Crystals that contain phosphorus, with calculated elastic constant C13, estimated Vickers hardness and elastic constant C44

This table lists the elastic constant C13, estimated Vickers hardness and elastic constant C44 of 18 crystals that contain phosphorus. All values were calculated with PBEsol in the unnamed plane-wave code.

| crystal | C13 (GPa) | estimated Vickers hardness (GPa) | C44 (GPa) |
|---|---|---|---|
| B5SbAs3P (R3m) | 41 | 18.2 | 109.0 |
| Ga4SbAsP2 (I-42m) | 50 | 6.6 | 54.4 |
| Al5GaP3N3 (P3m1) | 75 | 8.7 | 51.3 |
| Al4SbAsP2 (I-42m) | 55 | 5.9 | 50.0 |
| Al2In3P5 (I-4m2) | 58 | 5.5 | 48.0 |
| Ga7As3P4 (R3) | 37 | 7.4 | 43.4 |
| GaAlP2 (P3m1) | 41 | 7.2 | 38.5 |
| Ga4In3P7 (R3m) | 40 | 6.2 | 36.6 |
| In4SbAsP2 (I-42m) | 45 | 4.0 | 34.9 |
| Al3Ga2InP6 (P3m1) | 41 | 6.5 | 34.9 |
| Al5SbAsP3 (R3m) | 40 | 6.0 | 34.1 |
| Al4SbAs2P (R3m) | 37 | 5.6 | 32.4 |
| Al7Sb2As4P (R3m) | 36 | 5.5 | 31.5 |
| Ga2In5P7 (R3m) | 39 | 5.4 | 31.3 |
| AlB3As2P2 (R3m) | 75 | 8.8 | 29.9 |
| In6SbAs3P2 (P3m1) | 31 | 3.8 | 21.3 |
| In6SbAs4P (P3m1) | 30 | 3.7 | 20.8 |
| In3Sb2P (P3m1) | 29 | 3.3 | 20.0 |

Across the table, a higher elastic constant C44 tends to go with a higher estimated Vickers hardness. Al2In3P5 and AlB3As2P2 are an example where the tendency fails: the elastic constant C44 of Al2In3P5 is higher (48.0 GPa against 29.9 GPa), and still its estimated Vickers hardness, 5.5 GPa, is lower than the 8.8 GPa found for AlB3As2P2. Moving one element down a group of the periodic table gives Al4SbAsP2 5.9 GPa, Ga4SbAsP2 6.6 GPa, In4SbAsP2 4.0 GPa. Here the estimated Vickers hardness shows no steady trend. B5SbAs3P has the highest estimated Vickers hardness in the table, at 18.2 GPa. The lowest estimated Vickers hardness belongs to In3Sb2P, at 3.3 GPa.